The minimum direct gap, ionisation energy and electron affinity shown here for 10 films with (010) faces that contain tellurium come from PBE calculations run in GPAW. Before these calculations, all structures were relaxed with PBEsol.

```
crystal,crystal structure,film,minimum direct gap (eV),ionisation energy (eV),electron affinity (eV)
Ge2BiSbTe5(010),Cm,6.1 Å,0.69,4.3,3.58
GeSnTe2(010),Cm,6.4 Å,0.54,4.4,3.96
Ge3Sn2Te3Se2(010),Cm,8.3 Å,0.76,4.4,3.78
Sb2Te2Se(010),C2/m,4.2 Å,1.26,4.5,3.25
Bi3SbTe3Se3(010),Cm,8.5 Å,0.90,4.5,3.81
Sc2Ge2Te3Se2(010),Cm,5.7 Å,1.16,4.7,3.54
Bi3SbTe3S3(010),Cm,4.2 Å,1.75,4.8,3.12
Hg2TeSe(010),Pmc2_1,7.7 Å,0.51,4.8,4.32
TeO2(010),P2_12_12_1,4.9 Å,2.90,5.0,2.13
ZnCd3HgTe5(010),Cm,4.5 Å,2.07,5.2,3.10
```

In most cases, the crystals whose electron affinity is larger have a smaller minimum direct gap. Against the tendency, Bi3SbTe3Se3(010) has a larger electron affinity than Ge2BiSbTe5(010) (3.81 eV against 3.58 eV) and still a minimum direct gap that is larger, 0.90 eV against 0.69 eV. Of the crystals in the table, 4 contain germanium. Their mean minimum direct gap is 0.79 eV, while the remaining ones average 1.56 eV. Minimum direct gap ranges from 0.51 eV for Hg2TeSe(010) to 2.90 eV for TeO2(010).